**The density of states near the Fermi level, net spin moment per atom, surface energy and work function of films that contain nickel from calculation**

For 10 films that contain nickel, the density of states near the Fermi level, net spin moment per atom, surface energy and work function were computed with VASP 6.6.1 using PBE. The values are collected in the table below.

| crystal | crystal structure | film | DOS within 0.2 eV of the Fermi level (states/eV per atom) | net moment per atom (μB) | surface energy (J/m²) | work function (eV) |
|---|---|---|---|---|---|---|
| NiPt(101) | P4/mmm | 4.3 Å | 1.812 | 0.58 | 1.7 | 5.3 |
| FeCoNi(100) | Imm2 | 5.0 Å | 1.237 | 1.79 | 2.3 | 4.3 |
| CoNiPd(100) | I4mm | 3.9 Å | 1.359 | 1.01 | 1.9 | 4.5 |
| NiPd(100) | Pmmn | 8.1 Å | 1.726 | 0.54 | 1.7 | 4.6 |
| InNi3(111) | Cu3Au type | 4.3 Å | 1.292 | 0.31 | 1.3 | 4.6 |
| Fe3Ni4(001) | C2/m | 17.4 Å | 0.998 | 1.51 | 2.1 | 4.6 |
| Ni2Au(100) | C2/m | 6.5 Å | 1.481 | 0.40 | 0.9 | 5.1 |
| Fe4Ni(110) | I4/m | 9.0 Å | 1.146 | 2.34 | 2.6 | 4.0 |
| Fe3Co2Ni(010) | Cmmm | 17.5 Å | 0.980 | 2.07 | 2.3 | 4.7 |
| NiPdPt2(110) | Pmmm | 8.9 Å | 1.686 | 0.40 | 1.5 | 5.4 |

- No crystal in the table exceeds Fe4Ni(110) in surface energy (2.6 J/m²), and none falls below Ni2Au(100) (0.9 J/m²).
- The table shows a general tendency for the surface energy to rise with the net spin moment per atom, even if individual crystals depart from it.
- A comparison of Ni2Au(100) with InNi3(111) runs the other way. With 0.40 μB against 0.31 μB, the net spin moment per atom of Ni2Au(100) is larger, while its surface energy, 0.9 J/m² against 1.3 J/m², is lower.
- Of the crystals listed, 4 contain iron. Their mean surface energy is 2.3 J/m², against 1.5 J/m² for the remainder.